### Band gap, formation energy and effective electron mass for crystals of space group Cmmm that contain oxygen

For 9 crystals of space group Cmmm that contain oxygen, VASP calculations at the r2SCAN level give the band gap, formation energy and effective electron mass shown below.

```
crystal,band gap (eV),formation energy (eV/atom),electron mass (mₑ)
Ca2OF2,3.430,-3.54,0.6
BaSr2Ti3O9,2.224,-3.48,0.6
Ba3Ti2SnO9,2.694,-3.13,2.2
MgTa2O6,3.005,-3.12,1.0
NaLiTa2O6,2.818,-2.89,0.5
NbInO4,2.503,-2.50,0.7
Sr3HfPb2O9,1.097,-2.47,0.2
NbBiO4,1.676,-2.18,0.6
WMoO6,0.535,-2.14,0.3
```

The band gap is largest for Ca2OF2, at 3.430 eV, and smallest for WMoO6, at 0.535 eV. Crystals with a larger band gap mostly have a lower formation energy. Compare NaLiTa2O6 with BaSr2Ti3O9. With 2.818 eV, NaLiTa2O6 has the larger band gap (against 2.224 eV), yet its formation energy of -2.89 eV/atom is higher than the -3.48 eV/atom of BaSr2Ti3O9.